Band gaps across a set of crystals of space group P4/nmm that contain sulfur

Using LDA in GPAW 26.7.0, band gaps were calculated for 7 crystals of space group P4/nmm that contain sulfur, and the table gives the results. The crystal structures were relaxed beforehand with another method, r2SCAN. The mean atomic mass is not a result of the calculations but follows directly from the formula.

| crystal | band gap (eV) | mean atomic mass (u) |
|---|---|---|
| Pb2TeS | 0.3 | 144 |
| Pb2SeS | 0.2 | 131 |
| SrAgSBr | 0.8 | 77 |
| SrAgSCl | 1.0 | 66 |
| SrAgSF | 1.0 | 62 |
| SrAgHS | 1.1 | 57 |
| ZrSiS | 0.0 | 50 |

The band gap does not follow the mean atomic mass in any clear way across these crystals. With 1.1 eV, SrAgHS has the largest band gap in the table, while ZrSiS has the smallest, 0.0 eV. Taking the 4 crystals that contain strontium as one group, their mean band gap is 1.0 eV, against 0.2 eV for the rest.